### A table of lattice parameter a and density for crystals with the fluorite structure

Using VASP with PBE, the lattice parameter a and density were calculated for 14 crystals with the fluorite structure. The table below shows what came out. The mean atomic mass in the table comes from the formula of each crystal, not from the calculations.

```
crystal,mean atomic mass (u),a (Å),density (g/cm³)
YTl2,166,7.30,8.5
CdSn2,117,7.05,6.6
GeSn2,103,7.01,6.0
GeCl2,48,6.61,3.3
ReBr2,115,6.31,9.2
TaGa2,107,6.23,8.8
InPd2,109,6.21,9.1
AgPd2,107,6.15,9.2
AlRh2,78,5.74,8.2
AlCo2,48,5.48,5.9
CdO2,48,5.38,6.2
HfN2,69,5.18,9.9
GaB2,30,5.10,4.6
CrO2,28,4.71,5.3
```

As a rule, crystals with a larger lattice parameter a also have a higher mean atomic mass, though the rule does not hold in every case. GeCl2 does not follow this pattern. Its lattice parameter a of 6.61 Å is larger than the 6.15 Å of AgPd2, yet its mean atomic mass, 48 u, is lower than that of AgPd2 (107 u). The lattice parameter a spans a range from 4.71 Å for CrO2 up to 7.30 Å for YTl2. These are the smallest and largest values in the table.